Below are 12 crystals that contain lead with their band gaps, as calculated in VASP with G0W0@PBE. These calculations start from structures that had already been relaxed with LDA. The mean atomic mass is simply derived from the formula, so it does not depend on the calculations.

| crystal | structure | band gap (eV) | mean atomic mass (u) |
|---|---|---|---|
| PbF2 | fluorite | 6.257 | 81.73 |
| BaZr2PbO6 | P4/mmm | 4.286 | 62.30 |
| BaZr2PbO6 | Cmmm | 4.047 | 62.30 |
| ZrTiPb2O6 | R3m | 3.880 | 64.95 |
| BaTi2PbO6 | Fm-3m | 3.256 | 53.63 |
| SnPbO3 | cubic perovskite | 3.076 | 74.78 |
| ZrTiPb2O6 | Amm2 | 2.644 | 64.95 |
| HfTiPb2O6 | P4/m | 2.614 | 73.68 |
| CsPbIBr2 | P4/mmm | 1.952 | 125.36 |
| PbTe | zinc blende | 0.738 | 167.40 |
| PbS | rock salt | 0.492 | 119.63 |
| PbSe | rock salt | 0.486 | 143.09 |

PbF2 comes out with the largest band gap, at 6.257 eV, while PbSe has the smallest band gap, at 0.486 eV. There is a rough trend that the mean atomic mass is lower where the band gap is larger. The trend breaks for PbF2 and BaTi2PbO6. PbF2 has a band gap of 6.257 eV and BaTi2PbO6 one of 3.256 eV, yet the mean atomic mass is 81.73 u for PbF2 and 53.63 u for BaTi2PbO6, so higher for PbF2.